**Results for films that contain copper: density of states near the Fermi level and surface energy**

For 19 films that contain copper, the density of states near the Fermi level and surface energy were calculated with PBEsol using VASP, and the results are collected in the table below.

| crystal | crystal structure | film | DOS within 0.2 eV of the Fermi level (states/eV per atom) | surface energy (J/m²) |
|---|---|---|---|---|
| NiCuRu2(11-20) | R-3m | 7.8 Å | 1.501 | 2.726 |
| Co6Cu(11-20) | R-3m | 4.9 Å | 1.035 | 2.714 |
| CoCu(11-20) | WC type | 12.3 Å | 1.110 | 2.300 |
| FeCu(11-20) | R-3m | 8.7 Å | 0.838 | 2.254 |
| Ni2Cu5(100) | C2/m | 12.4 Å | 0.641 | 2.047 |
| CoCu5Pt(010) | Cm | 6.5 Å | 0.752 | 1.990 |
| NiCu5(010) | Cmmm | 10.6 Å | 0.410 | 1.789 |
| Hf2Al3Cu(010) | Cm | 4.3 Å | 0.847 | 1.777 |
| ZnCu6(11-20) | R-3m | 5.1 Å | 0.359 | 1.746 |
| Al5FeCu4(010) | C2/m | 6.0 Å | 0.540 | 1.636 |
| ThCu2Ge2(100) | I4/mmm | 8.3 Å | 0.501 | 1.633 |
| NiCu3Ag2(100) | C2/m | 11.9 Å | 0.520 | 1.488 |
| AlCuAg2(100) | I-4m2 | 7.7 Å | 0.410 | 1.368 |
| CoCuSn2(11-20) | P-3m1 | 7.9 Å | 0.758 | 1.344 |
| Al5Cu3Ag2(010) | C2/m | 8.3 Å | 0.383 | 1.310 |
| Al2Cu(010) | Cmmm | 5.8 Å | 0.363 | 1.272 |
| CoCu3Sn4(10-10) | P-3m1 | 7.0 Å | 0.707 | 1.133 |
| HfCu2P2(0001) | P-3m1 | 12.2 Å | 0.171 | 0.752 |
| CuAuSn2(10-10) | P-3m1 | 3.7 Å | 0.535 | 0.704 |

NiCuRu2(11-20) tops the table for density of states near the Fermi level with 1.501 states/eV per atom, while HfCu2P2(0001) comes last with 0.171 states/eV per atom. As a rule, though not in every case, the surface energy is higher where the density of states near the Fermi level is higher.

Compare CoCu3Sn4(10-10) with ZnCu6(11-20): the former has the higher density of states near the Fermi level, at 0.707 states/eV per atom against 0.359 states/eV per atom, but its surface energy of 1.133 J/m² is lower than the 1.746 J/m² of ZnCu6(11-20). Averaged over the 5 crystals that contain cobalt, the density of states near the Fermi level is 0.872 states/eV per atom. The remaining crystals average 0.573 states/eV per atom.